We calculate the density of states near the Fermi level and volume per atom of 10 crystals that contain silicon with SCAN in VASP 6.6.1 and collect the values in the table below. We obtain the mean atomic mass from the formula, not from the calculations.

```
crystal,mean atomic mass (u),DOS within 0.2 eV of the Fermi level (states/eV per atom),volume per atom (Å³)
Si3Ge2SnC2 (Amm2),47,0.205,16.4
HfSi2 (I4/mmm),78,0.585,15.7
TaWSi2Ge2 (P4mm),94,0.225,14.6
CoRuSi2 (P4/mmm),54,0.403,11.2
ZrCo2Si2 (I4/mmm),53,0.423,13.1
HfTi3Si4 (Pmmm),54,0.497,15.2
Hf2CoNi2Si4 (Imm2),72,0.606,15.0
CoPtSi (half-Heusler),94,0.391,13.3
YPd2Si2 (I4/mmm),72,0.459,16.7
CoNiIrSi6 (I4mm),53,0.279,13.4
```

Sorting by the density of states near the Fermi level leaves the volume per atom without any clear pattern. Of all entries, YPd2Si2 reaches the largest volume per atom (16.7 Å³), while CoRuSi2 stays at the smallest (11.2 Å³). Averaged over the 5 crystals that contain cobalt, the volume per atom is 13.2 Å³. The remaining crystals average 15.7 Å³.